For 15 crystals that contain cobalt we list here the maximum zone-centre phonon frequency without LO shift and density, which were obtained from calculations with PET-OMat-S, carried out in UPET.

```
crystal     structure  max. phonon at Γ, no LO shift (cm⁻¹)  density (g/cm³)
CoMoGe2          P2_1                                294.31             8.68
CrCoB8           C2/m                                921.96             4.42
CoCuGe2          Pnnm                                305.79             7.59
CoNiSn2          Pnnm                                241.27             8.50
CoNi4Si10        C2/m                                395.40             4.84
Co2Cu3           Immm                                262.75             8.93
AlCoNiPt         Pmm2                                293.49            11.08
NbCoNiIr         Pmmm                                239.71            12.53
ScMnCo           Imma                                312.69             6.37
Co2NiMo          Pmm2                                252.82             9.50
MgCoF4           Cmmm                                487.20             3.75
CoPtO2           R-3m                                696.15            11.32
Al3CoNiRu        P3m1                                367.65             6.68
FeCoNi3Pt3      P-4m2                                242.12            14.09
CoNiMoSi6        Imm2                                398.32             5.03
```

The density broadly moves against the maximum zone-centre phonon frequency without LO shift, so that crystals whose maximum zone-centre phonon frequency without LO shift is higher tend to have a density that is lower. Compare CoPtO2 and CoCuGe2. Although the maximum zone-centre phonon frequency without LO shift of CoPtO2 is higher (696.15 cm⁻¹ against 305.79 cm⁻¹), its density (11.32 g/cm³) is higher than the 7.59 g/cm³ of CoCuGe2. With respect to maximum zone-centre phonon frequency without LO shift, CoNiSn2 and FeCoNi3Pt3 are almost alike, at 241.27 cm⁻¹ and 242.12 cm⁻¹, yet the density is 8.50 g/cm³ for the one and 14.09 g/cm³ for the other. The highest density in the table belongs to FeCoNi3Pt3 and the lowest to MgCoF4, the two values being 14.09 g/cm³ and 3.75 g/cm³.